We take 8 crystals of space group R-3m and compare their net spin moment per atom, volume per atom, degree of spin polarisation near the Fermi level and density of states near the Fermi level, calculated with PBEsol using VASP.

| crystal | net moment per atom (μB) | volume per atom (Å³) | degree of spin polarisation (%) | DOS within 0.2 eV of the Fermi level (states/eV per atom) |
|---|---|---|---|---|
| CrNi3 | 0.2 | 10.529 | 18.1 | 1.501 |
| NdTlTe2 | 0.8 | 34.433 | 95.5 | 1.491 |
| PrZnPO | 0.5 | 16.878 | 100.0 | 1.639 |
| FePd3 | 1.0 | 13.930 | 25.3 | 0.971 |
| HoScSb2 | 0.9 | 26.560 | 95.5 | 4.549 |
| Fe2Co3Ni3 | 1.5 | 10.730 | 77.3 | 1.425 |
| FePt3 | 0.9 | 14.289 | 2.2 | 0.996 |
| MnCoPt6 | 0.8 | 14.553 | 27.8 | 1.312 |

HoScSb2 has the highest density of states near the Fermi level in the table, 4.549 states/eV per atom, while FePd3 has the lowest, 0.971 states/eV per atom. On the whole, the crystals with a higher degree of spin polarisation near the Fermi level are also the ones with a higher density of states near the Fermi level. Fe2Co3Ni3 breaks this: its degree of spin polarisation near the Fermi level is higher than that of CrNi3, 77.3 % against 18.1 %, yet its density of states near the Fermi level is lower, 1.425 states/eV per atom against 1.501 states/eV per atom.